Below, 8 crystals with the wurtzite structure are listed together with their Poisson's ratio, formation energy and elastic constant C11. All values were computed in CP2K with PBE.

| crystal | Poisson's ratio | formation energy (eV/atom) | C11 (GPa) |
|---|---|---|---|
| BP | 0.120 | −0.456 | 403.6 |
| ZnO | 0.357 | −1.428 | 184.5 |
| SiGe | 0.197 | 0.059 | 156.7 |
| AlAs | 0.254 | −0.483 | 124.6 |
| ZnS | 0.299 | −0.811 | 115.4 |
| ZnSe | 0.297 | −0.699 | 93.9 |
| InAs | 0.289 | −0.245 | 83.5 |
| CdS | 0.356 | −0.657 | 78.1 |

A higher Poisson's ratio is, for most entries, accompanied by a lower formation energy. The trend does not hold for SiGe and BP. Although the Poisson's ratio of SiGe, 0.197, is higher than that of BP, 0.120, the formation energy of SiGe (0.059 eV/atom) is higher than that of BP (−0.456 eV/atom).